This table holds calculated values of the density of states near the Fermi level, work function and mean nearest-neighbour distance for 13 films with (110) faces that contain mercury, obtained with PBEsol in VASP 6.6.1.

\begin{tabular}{lrrrrr}
\hline
crystal & crystal structure & film & DOS within 0.2 eV of the Fermi level (states/eV per atom) & work function (eV) & mean nearest-neighbour distance (Å) \\
\hline
Ti2HgSn(110) & – & 7 Å, Hg at the surface & 1.324 & 4.3 & 2.839 \\
Ca2ZnHg(110) & – & 10 Å, Zn at the surface & 0.796 & 3.1 & 3.080 \\
KHg2(110) & Imma & 8.6 Å & 0.384 & 2.9 & 3.151 \\
In2HgTe3(110) & – & 13 Å, Hg at the surface & 0.301 & 4.6 & 2.982 \\
LiHg(110) & CsCl type & 11.5 Å & 0.387 & 3.8 & 2.809 \\
Ca2MgHg(110) & – & 10 Å, Mg at the surface & 0.811 & 3.3 & 3.180 \\
BaHg(110) & CsCl type & 14.4 Å & 0.799 & 2.6 & 3.454 \\
Y3CdHg2Pt3(110) & – & 8 Å, Hg at the surface & 0.634 & 3.9 & 2.831 \\
Ca2CdHg(110) & – & 10 Å, Cd at the surface & 0.767 & 3.3 & 3.174 \\
YHg(110) & CsCl type & 10.4 Å & 1.307 & 3.6 & 3.133 \\
LiZn2HgP2(110) & – & 8 Å, Hg at the surface & 0.365 & 4.9 & 2.467 \\
Ti6HgSn3Pb2(110) & – & 7 Å, Pb at the surface & 0.933 & 4.1 & 2.839 \\
Ti6Zn2HgSn3(110) & – & 7 Å, Zn at the surface & 0.972 & 4.2 & 2.783 \\
\hline
\end{tabular}

The work function ranges from 2.6 eV for BaHg(110) to 4.9 eV for LiZn2HgP2(110). In most cases, a crystal with a larger mean nearest-neighbour distance has a smaller work function. Compared with LiHg(110), In2HgTe3(110) has a larger mean nearest-neighbour distance, 2.982 Å against 2.809 Å, but a work function that is larger, 4.6 eV against 3.8 eV. Of the crystals in the table, 3 contain calcium. Their mean work function is 3.2 eV, that of the others 3.9 eV.